### Calculated density and band gap of crystals with the zinc-blende structure

In the table below, 6 crystals with the zinc-blende structure are listed together with their density and band gap, which were calculated with AM05+SOC using VASP.

| crystal | density (g/cm³) | band gap (eV) |
|---|---|---|
| InN | 6.884 | 0.0 |
| InAs | 5.542 | 0.0 |
| GaAs | 5.276 | 0.3 |
| CdTe | 5.731 | 0.4 |
| SnC | 6.752 | 0.8 |
| GaN | 6.126 | 1.8 |

The density ranges from 5.276 g/cm³ for GaAs to 6.884 g/cm³ for InN. No consistent connection is found between the density and the band gap of the crystals listed.